For 9 crystals that contain palladium we calculated the formation energies with PBEsol in VASP, and the results are gathered in the table below. Unlike the other columns, the mean atomic mass comes straight from the formula rather than from the calculations.

| crystal | structure | formation energy (eV/atom) | mean atomic mass (u) |
|---|---|---|---|
| KYPdO3 | Imm2 | -1.97 | 47.07 |
| La2PdPtBi2 | R3m | -1.01 | 166.21 |
| YAlPd | P-62m | -0.89 | 74.10 |
| Ca2InPd2 | C2/c | -0.71 | 81.56 |
| Pd5Pt3Si7Ge | Pm | -0.65 | 86.66 |
| Pd3Pt3SiGe2 | Pm | -0.58 | 119.76 |
| CuPd5Sn2 | Pmm2 | -0.47 | 104.13 |
| NiPd2RuSi8 | Cm | -0.38 | 49.77 |
| CoPd | CsCl type | 0.21 | 82.68 |

- No clear trend links the mean atomic mass to the formation energy in the data shown here.
- Looking at the formation energy, the values span from -1.97 eV/atom for KYPdO3 to 0.21 eV/atom for CoPd.
- Ca2InPd2 and CoPd have nearly the same mean atomic mass, 81.56 u and 82.68 u, yet their formation energy differs clearly, at -0.71 eV/atom and 0.21 eV/atom.